The minimum direct gaps of 17 crystals that contain gallium were calculated with WC. The program was FLEUR. The results are in the table. Structure relaxation was done earlier, with PBEsol. Note the mean atomic mass column. It is taken from the formula, not from the calculations.

| crystal | minimum direct gap (eV) | mean atomic mass (u) |
|---|---|---|
| Ga2HgSe4 (I-4) | 0.9 | 93.70 |
| GaAlAs2 (P3m1) | 0.6 | 61.64 |
| AlGaBAs3 (P3m1) | 0.2 | 55.38 |
| GaInN2 (P3m1) | 0.3 | 53.14 |
| AlGaIn2S5O (Cm) | 0.7 | 50.26 |
| AlGa2Ag3O6 (C2/m) | 1.1 | 48.84 |
| AlGaIn2N4 (I-4) | 0.9 | 47.80 |
| InGaZnO4 (R3m) | 1.2 | 44.85 |
| Sc2GaInN4 (P2/m) | 1.8 | 41.31 |
| Sr2VGaO6 (Fm-3m) | 1.5 | 39.19 |
| MgGaInO4 (Imma) | 2.2 | 38.98 |
| Ga2O3 (R-3c) | 3.0 | 37.49 |
| Ga3AlN4 (Amm2) | 2.2 | 36.52 |
| ScAlGaInO6 (R3) | 3.1 | 35.25 |
| Sc2GaN3 (I4/mmm) | 0.4 | 33.61 |
| MgAlGaO4 (Imma) | 3.9 | 26.43 |
| GaBO3 (R-3c) | 4.1 | 25.71 |

GaBO3 has the largest minimum direct gap in the table, 4.1 eV. The smallest minimum direct gap belongs to AlGaBAs3, with 0.2 eV. As a rule, the minimum direct gap is smaller in the crystals whose mean atomic mass is higher. The rule is not strict.

The trend has exceptions. One is InGaZnO4. Its mean atomic mass is 44.85 u, above the 33.61 u of Sc2GaN3. But its minimum direct gap, 1.2 eV, is larger than the 0.4 eV of Sc2GaN3. On average, the minimum direct gap is 2.3 eV for the crystals that contain oxygen, of which there are 9. It is 0.9 eV for the rest.